### Table of Young's modulus, elastic constant C13 and elastic constant C11, crystals of three elements

The table lists the Young's modulus, elastic constant C13 and elastic constant C11 of 20 crystals of three elements. All values were calculated with MACE-MPA-0 in MACE 0.3.16.

```
crystal	Young's modulus (GPa)	C13 (GPa)	C11 (GPa)
Mn6AuIr (P-6m2)	133	-30.0	172.46
K2BrCl (P4/mmm)	20	2.3	43.91
AlInBi2 (R3m)	29	24.8	49.00
AlAgTe2 (R3m)	24	27.0	45.05
ZnSiSb2 (R3m)	38	28.5	71.16
Mg4InSb (R-3m)	39	29.3	59.29
BaMgSe2 (R-3m)	50	32.1	67.78
Sc2PN (P4/mmm)	213	45.6	230.00
SrMnSi2 (I4/mmm)	78	49.4	93.17
Cd4SnS5 (R-3m)	71	51.9	99.72
Y2InN3 (P-3m1)	219	81.6	284.88
YAlN2 (R-3m)	235	82.5	323.19
LuYO3 (R3c)	181	89.3	266.29
HfTi2C3 (I4/mmm)	457	94.0	491.69
VSi4C5 (R3m)	272	99.1	369.13
Ti2Al5Ru (P4/mmm)	142	100.6	174.17
CrBiO3 (R32)	111	113.7	230.95
Zn3Ni2Cu (P4/mmm)	129	126.1	191.36
MgRuO3 (R3c)	184	133.6	275.11
Hf3W2N5 (R-3m)	256	219.2	435.25
```

In most cases, where the Young's modulus is higher, the elastic constant C11 is higher. The trend fails for Ti2Al5Ru against CrBiO3. Young's modulus: 142 GPa and 111 GPa. Elastic constant C11: 174.17 GPa and 230.95 GPa. The elastic constant C11 of Ti2Al5Ru is lower despite the higher Young's modulus.

Split the table by whether the crystals contain nitrogen. The 4 that do have a mean Young's modulus of 231 GPa. The others have 122 GPa. The Young's modulus spans from 20 GPa for K2BrCl to 457 GPa for HfTi2C3.